For 6 films with (001) faces, the maximum atomic spin moment and density of states near the Fermi level below were calculated with PBEsol in GPAW.

```
crystal      crystal structure                     film  max. spin moment of an atom (μB)  DOS within 0.2 eV of the Fermi level (states/eV per atom)
NiCu(001)                 C2/m                    3.8 Å                             0.293                                                       1.77
Ni3Pd2(001)               Immm                    6.6 Å                             0.853                                                       1.71
CoO(001)                     –  12 Å, Co at the surface                             2.535                                                       1.50
AlCo3(001)                   –   8 Å, Al at the surface                             1.584                                                       1.17
Co5Pt(001)                P2/m                   12.2 Å                             1.884                                                       1.10
Fe2Si(001)              I4/mmm                   17.6 Å                             2.141                                                       0.88
```

Where the maximum atomic spin moment is larger, the density of states near the Fermi level tends to be lower. CoO(001) and Co5Pt(001) go against it. Although the maximum atomic spin moment of CoO(001) (2.535 μB) is larger than that of Co5Pt(001) (1.884 μB), its density of states near the Fermi level (1.50 states/eV per atom) is higher than the 1.10 states/eV per atom of Co5Pt(001). CoO(001) has the largest maximum atomic spin moment in the table, 2.535 μB. NiCu(001) has the smallest maximum atomic spin moment, 0.293 μB. The 3 crystals that contain cobalt have a mean maximum atomic spin moment of 2.001 μB, the others one of 1.096 μB.